## Table of band gap and effective electron mass for crystals of three elements

This page collects band gap and effective electron mass for 6 crystals of three elements. All values come from optB86b-vdW calculations in VASP. All structures come from a prior relaxation with r2SCAN+D3(BJ).

| crystal | structure | band gap (eV) | electron mass (mₑ) |
|---|---|---|---|
| H4C8N | P-1 | 1.408 | 2.241 |
| SnBr2F2 | Cmmm | 1.322 | 0.394 |
| C8NCl4 | P-1 | 1.130 | 3.717 |
| InSbS | C2/m | 0.803 | 0.174 |
| ZnSiSe3 | R-3 | 0.749 | 0.092 |
| HgPbTe2 | R3m | 0.392 | 0.273 |

Crystals with a larger effective electron mass mostly have a larger band gap as well. One departure is seen for C8NCl4, whose effective electron mass of 3.717 mₑ is larger than the 2.241 mₑ of H4C8N, while its band gap of 1.130 eV is smaller than the 1.408 eV of H4C8N. C8NCl4 shows the largest effective electron mass in the table, at 3.717 mₑ, while ZnSiSe3 has the smallest, at 0.092 mₑ.